Table of elastic constant C11, density and elastic constant C12 for elemental crystals

Listed below are 10 elemental crystals. Their elastic constant C11, density and elastic constant C12 were calculated in SevenNet with SevenNet-0.

| crystal | C11 (GPa) | density (g/cm³) | C12 (GPa) |
|---|---|---|---|
| Nb (bcc) | 211.6 | 8.434 | 156.66 |
| Cu (fcc) | 175.8 | 8.953 | 126.59 |
| Au (I4/mmm) | 109.9 | 17.790 | 124.87 |
| Ti (fcc) | 97.7 | 4.568 | 99.06 |
| Ti (bcc) | 97.0 | 4.622 | 91.70 |
| Zr (fcc) | 99.4 | 6.452 | 85.68 |
| Bi (bcc) | 50.8 | 10.916 | 52.46 |
| Sc (bcc) | 39.0 | 3.007 | 43.29 |
| Ca (bcc) | 15.4 | 1.601 | 18.91 |
| Li (bcc) | 20.2 | 0.572 | 16.42 |

Mostly, a crystal with a higher elastic constant C11 also has a higher density. An exception is Zr: its elastic constant C11 is higher than that of Bi (99.4 GPa against 50.8 GPa), yet its density is lower (6.452 g/cm³ against 10.916 g/cm³). Density is highest for Au (17.790 g/cm³) and lowest for Li (0.572 g/cm³).